Results for crystals of space group Imma: volume per atom and density

Here are 11 crystals of space group Imma. For each one we give the volume per atom and density, calculated with PBE in the unnamed code.

```json
[
  {"crystal": "MgGa2O4", "volume per atom (Å³)": 10.507, "density (g/cm³)": 5.14},
  {"crystal": "TaNbC2", "volume per atom (Å³)": 11.246, "density (g/cm³)": 11.00},
  {"crystal": "FeCo", "volume per atom (Å³)": 11.406, "density (g/cm³)": 8.35},
  {"crystal": "Mg2SnO4", "volume per atom (Å³)": 11.953, "density (g/cm³)": 4.59},
  {"crystal": "W2TeO9", "volume per atom (Å³)": 15.136, "density (g/cm³)": 5.84},
  {"crystal": "GeSnO2", "volume per atom (Å³)": 17.203, "density (g/cm³)": 5.39},
  {"crystal": "MgSnO2", "volume per atom (Å³)": 18.053, "density (g/cm³)": 4.02},
  {"crystal": "SiO2", "volume per atom (Å³)": 19.026, "density (g/cm³)": 1.75},
  {"crystal": "TiSnS4", "volume per atom (Å³)": 22.521, "density (g/cm³)": 3.62},
  {"crystal": "HfSnS4", "volume per atom (Å³)": 24.189, "density (g/cm³)": 4.87},
  {"crystal": "ZrSnS4", "volume per atom (Å³)": 24.471, "density (g/cm³)": 3.82}
]
```

ZrSnS4 has the largest volume per atom in the table, at 24.471 Å³. MgGa2O4 has the smallest volume per atom, at 10.507 Å³. Compare the density with the volume per atom. On the whole, a higher density comes with a smaller volume per atom. Take FeCo and MgGa2O4. The density of FeCo is higher, 8.35 g/cm³ against 5.14 g/cm³. But its volume per atom is larger, 11.406 Å³ against 10.507 Å³. The atoms of FeCo are heavier on average than those of MgGa2O4: 57.39 u against 32.54 u. That is enough to make FeCo the denser crystal, even with its larger volume per atom. Density is just mean atomic mass divided by volume per atom. The mean volume per atom is 23.727 Å³ for the 3 crystals that contain sulfur. It is 14.316 Å³ for all the others.